## Results for crystals of space group R3m: shear modulus, minimum optical phonon frequency and minimum direct gap

The following table holds the shear modulus, minimum optical phonon frequency and minimum direct gap of 15 crystals of space group R3m. All values come from calculations with LDA in CP2K 2026.2.

| crystal | shear modulus (GPa) | min. optical phonon at Γ (cm⁻¹) | minimum direct gap (eV) |
|---|---|---|---|
| Ga4TeSe2S | 20.37 | 20.71 | 0.6 |
| BN | 97.98 | 750.33 | 4.6 |
| InSe | 15.65 | 39.24 | 0.2 |
| ScGeBiTe4 | 27.09 | 33.21 | 0.7 |
| ScAsTe2Se | 33.87 | 51.33 | 0.5 |
| GeBi2Se4 | 15.72 | 38.43 | 0.4 |
| ScSbSe3 | 27.23 | 59.36 | 0.8 |
| GaBN2 | 141.76 | 264.11 | 3.5 |
| Al4TeSe2S | 19.18 | 22.09 | 1.3 |
| Al7AsP6 | 48.38 | 51.83 | 2.2 |
| ZnCdSeS | 23.70 | 48.24 | 1.0 |
| ScSb3Te2Se4 | 25.01 | 22.47 | 0.5 |
| AlInCdO4 | 36.29 | 68.61 | 1.1 |
| ScBiTe2S | 29.57 | 41.98 | 0.5 |
| AlBAs2 | 64.26 | 89.36 | 0.7 |

Among the crystals, GaBN2 reaches the highest shear modulus with 141.76 GPa, while InSe shows the lowest shear modulus with 15.65 GPa. The table shows a tendency for the shear modulus to increase with the minimum optical phonon frequency. InSe departs from this tendency. Its minimum optical phonon frequency is higher than that of Ga4TeSe2S (39.24 cm⁻¹ against 20.71 cm⁻¹), but its shear modulus is lower (15.65 GPa against 20.37 GPa). A further exception appears for GeBi2Se4 and ScSb3Te2Se4. Although GeBi2Se4 has the higher minimum optical phonon frequency, with 38.43 cm⁻¹ against 22.47 cm⁻¹ for ScSb3Te2Se4, the calculation gives GeBi2Se4 a shear modulus of 15.72 GPa, which is lower than the 25.01 GPa of ScSb3Te2Se4. The 3 crystals that contain boron have a mean shear modulus of 101.33 GPa, and the others have one of 26.84 GPa.